## Band gap and formation energy of crystals that contain cadmium

The table lists band gap and formation energy for 16 crystals that contain cadmium, calculated with PBE+D3(BJ) in Quantum ESPRESSO. The mean atomic mass is not a result of the calculations, but follows directly from the chemical formula.

| crystal | structure | band gap (eV) | formation energy (eV/atom) | mean atomic mass (u) |
|---|---|---|---|---|
| Cd2TeSe | P-4m2 | 0.485 | -0.429 | 107.8 |
| Cd3HgBr3Cl5 | Cm | 2.345 | -1.017 | 79.6 |
| CdCl2 | fluorite | 1.554 | -1.021 | 61.1 |
| Zn3CdBr2Cl6 | P3m1 | 3.113 | -1.159 | 56.8 |
| Mg2CdCl6 | P-31m | 4.236 | -1.749 | 41.5 |
| Ba2CdSnH8 | P4mm | 0.000 | -0.167 | 42.8 |
| CdHg3I2Br6 | Pmm2 | 1.196 | -0.700 | 120.6 |
| CdSiN2 | P-6m2 | 0.000 | 0.977 | 42.1 |
| MgCd2SnO4 | Amm2 | 0.633 | -1.386 | 54.0 |
| Mg2Cd3Sn3O8 | P4mm | 0.000 | -1.292 | 54.4 |
| ZnCdP2O6 | R3 | 1.537 | -1.446 | 33.6 |
| Cd2BrCl3 | Fmm2 | 2.698 | -1.104 | 68.5 |
| CdSi2SnO7 | C2 | 2.773 | -2.218 | 36.3 |
| CdGeI4 | Pm | 1.817 | -0.752 | 115.4 |
| Ca3CdF8 | Pm-3m | 5.017 | -3.548 | 32.1 |
| CdS | zinc blende | 1.083 | -0.683 | 72.2 |

In most pairs of crystals, the one with the higher formation energy has the smaller band gap. The comparison of Cd3HgBr3Cl5 with MgCd2SnO4 runs against the tendency: the formation energy of Cd3HgBr3Cl5 is higher (-1.017 eV/atom against -1.386 eV/atom), whereas its band gap is larger (2.345 eV against 0.633 eV). As is common for PBE+D3(BJ), the calculated band gaps are usually below the measured values.